Below are 13 chlorine-doped crystals with their substitution energy, distance to the site's neighbours and maximum gap near the Fermi level, all computed at the r2SCAN+rVV10 level using the unnamed code.

```
crystal	crystal structure	defect	substitution energy (eV)	mean distance to neighbours (Å)	max. gap near the Fermi level (eV)
CaF2	fluorite	Cl-doped, cell of 48 atoms	3.466	2.591	7.019
LuScAl2O6	P-3m1	Cl-doped, cell of 30 atoms	6.013	2.184	4.243
SrHBr	P4/nmm	Cl-doped, cell of 48 atoms	-0.363	3.193	4.172
TaNbO5	Pm	Cl-doped, cell of 28 atoms	3.352	2.439	2.395
ZnAlNO	Pmc2_1	Cl-doped, cell of 32 atoms	5.355	2.312	2.308
BaSrTi2O6	R3m	Cl-doped, cell of 30 atoms	3.216	2.441	2.245
HfS2	CdI2 type	Cl-doped, cell of 27 atoms	-0.043	2.679	1.449
PbSbS2Br	C2/m	Cl-doped, cell of 30 atoms	-0.221	2.965	1.169
Cd4Te3S	Pmm2	Cl-doped, cell of 32 atoms	0.213	2.823	0.888
ZnHgS2	P3m1	Cl-doped, cell of 36 atoms	0.020	2.774	0.510
GeAs2Te4	R-3m	Cl-doped, cell of 28 atoms	-0.385	3.013	0.372
WMo3Te5S3	Cm	Cl-doped, cell of 24 atoms	1.019	2.498	0.337
WMo3Te7Se	P3m1	Cl-doped, cell of 48 atoms	-0.221	2.498	0.206
```

The largest distance to the site's neighbours in the table belongs to Cl-doped SrHBr (3.193 Å), the smallest to Cl-doped LuScAl2O6 (2.184 Å). As the distance to the site's neighbours rises, the substitution energy mostly drops, though not in every case.

Despite a distance to the site's neighbours of 2.823 Å, larger than the 2.498 Å of Cl-doped WMo3Te7Se, Cl-doped Cd4Te3S has a substitution energy of 0.213 eV, which is higher than the -0.221 eV of Cl-doped WMo3Te7Se. Here too the tendency fails, for Cl-doped CaF2 and Cl-doped BaSrTi2O6. Cl-doped CaF2 has the larger distance to the site's neighbours (2.591 Å against 2.441 Å), and still its substitution energy is higher (3.466 eV against 3.216 eV for Cl-doped BaSrTi2O6). The 4 crystals that contain oxygen have a mean distance to the site's neighbours of 2.344 Å, the others 2.782 Å.

All defects are taken as neutral. Their energies refer to atoms exchanged with the pure elements.